Crystals that contain manganese: calculated maximum atomic spin moments

For 11 crystals that contain manganese, the maximum atomic spin moments were calculated with PBE, using SIESTA. The results are given in the following table. Structural relaxation had been carried out separately, with LDA, prior to these calculations. The mean atomic mass given in the table was not a result of the calculations but followed directly from the chemical formula.

```
crystal,structure,mean atomic mass (u),max. spin moment of an atom (μB)
MgMn2S4,spinel,37.49,2.0
Sr2TiMnS6,Fm-3m,47.04,2.6
MnNiP,P-62m,48.20,2.3
MnNiP,Pnma,48.20,2.0
MnFeGe2,P6/mmm,64.01,1.8
Mn2Co4GeSb,R-3m,67.50,3.1
Mn2Co4SnSb,R-3m,73.26,3.2
MnZnTe2,Pnnm,93.88,3.4
MnZnTe2,R3m,93.88,4.6
MnFe2Ni5Pt4,Pmm2,103.37,3.4
MnPt2Se3,P-3m1,113.67,4.3
```

Among these crystals, MnFeGe2 had the smallest maximum atomic spin moment (1.8 μB) and MnZnTe2 (R3m) the largest (4.6 μB). The mean atomic mass and the maximum atomic spin moment tended to rise together: where the mean atomic mass was higher, the maximum atomic spin moment was usually larger as well. An exception to this tendency was MnFeGe2: its mean atomic mass was higher than that of Sr2TiMnS6 (64.01 u against 47.04 u), yet its maximum atomic spin moment was smaller (1.8 μB against 2.6 μB).